## Table of distance to the site's neighbours and maximum gap near the Fermi level for point defects in crystals that contain zirconium

The 8 point defects in crystals that contain zirconium below are listed with their distance to the site's neighbours and maximum gap near the Fermi level, computed by r2SCAN in the unnamed code.

| crystal | crystal structure | defect | mean distance to neighbours (Å) | max. gap near the Fermi level (eV) |
|---|---|---|---|---|
| LiZrAlPd | F-43m | Mg-doped, cell of 32 atoms | 2.8027 | 0.520 |
| Zr2SN2 | P6_3/mmc | P-doped, cell of 40 atoms | 2.9914 | 0.840 |
| Zr3Hf2S10 | – | P-doped, sheet, cell of 30 atoms | 2.5784 | 1.226 |
| Zr3HfSe8 | – | Cl-doped, sheet, cell of 36 atoms | 2.8493 | 1.337 |
| ZrPI | – | 11.1% Te, sheet | 2.9762 | 1.718 |
| BaZr2SnO6 | Pmm2 | Au-doped, cell of 40 atoms | 2.3450 | 2.139 |
| ZrTi3O8 | C222 | S-doped, cell of 36 atoms | 2.3796 | 2.331 |
| SrZrO3 | Pnma | Ta-doped, cell of 40 atoms | 2.0180 | 4.075 |

A larger distance to the site's neighbours mostly goes with a smaller maximum gap near the Fermi level in these crystals. The trend does not hold for ZrPI with 11.1% Te relative to Mg-doped LiZrAlPd: distance to the site's neighbours 2.9762 Å against 2.8027 Å, maximum gap near the Fermi level 1.718 eV against 0.520 eV. The crystal with the larger distance to the site's neighbours thus has the larger maximum gap near the Fermi level. Within the table, the 3 crystals that contain oxygen show a mean maximum gap near the Fermi level of 2.848 eV, compared with 1.128 eV for those that do not.